The table lists the minimum direct gap and effective electron mass of 7 crystals of space group Fm-3m. All values were calculated with PBE in GPAW 26.7.0. The structures were relaxed with a different method, r2SCAN, before these calculations. Such calculations leave open whether every one of these crystals can be made. Some of them exist only on paper.

```
crystal    minimum direct gap (eV)  electron mass (mₑ)
LiTlCl3                       1.45                 0.3
NaTlCl3                       1.46                 0.3
CsTlCl3                       1.59                 0.3
Ba2ZrPbO6                     2.39                 0.4
Cs2NaYF6                      7.25                 0.5
Rb2SnCl6                      2.57                 0.5
Cs2NaYCl6                     5.09                 1.5
```

As a rule here, the minimum direct gap is larger in crystals whose effective electron mass is larger. Cs2NaYCl6 and Cs2NaYF6 go against this. Although Cs2NaYCl6 has the larger effective electron mass of the two (1.5 mₑ and 0.5 mₑ), its minimum direct gap of 5.09 eV is smaller than the 7.25 eV of Cs2NaYF6.